# Results for crystals that contain oxygen: band gap and mean nearest-neighbour distance

The table below lists the band gap and mean nearest-neighbour distance of 10 crystals that contain oxygen, all calculated with PBEsol+D3(BJ) in SIESTA 5.4.2.

```
crystal            band gap (eV)  mean nearest-neighbour distance (Å)
AlInO3 (P6_3/mmc)          2.241                                1.938
Si2N2O (Cmc2_1)            5.389                                1.675
KCdCO3F (P-6m2)            2.069                                1.760
Mg3ZnO4 (Cmmm)             3.480                                2.095
Ag4SO (P-43m)              0.902                                2.072
Na4SnO3 (Cc)               1.882                                2.169
SrSnO3 (Imma)              1.723                                2.148
Ca2In2O5 (Ima2)            1.102                                2.125
SiO2 (I4_1/amd)            6.120                                1.758
LiAgBi2O6 (R3)             0.000                                2.132
```

As a rule, though not without exceptions, the crystals whose band gap is larger have a smaller mean nearest-neighbour distance. Look at Na4SnO3 and Ag4SO to see that the rule is not strict: Na4SnO3 has a larger band gap (1.882 eV against 0.902 eV), but a larger mean nearest-neighbour distance (2.169 Å against 2.072 Å). Of all the crystals in the table, SiO2 has the largest band gap, at 6.120 eV, and LiAgBi2O6 the smallest band gap, at 0.000 eV.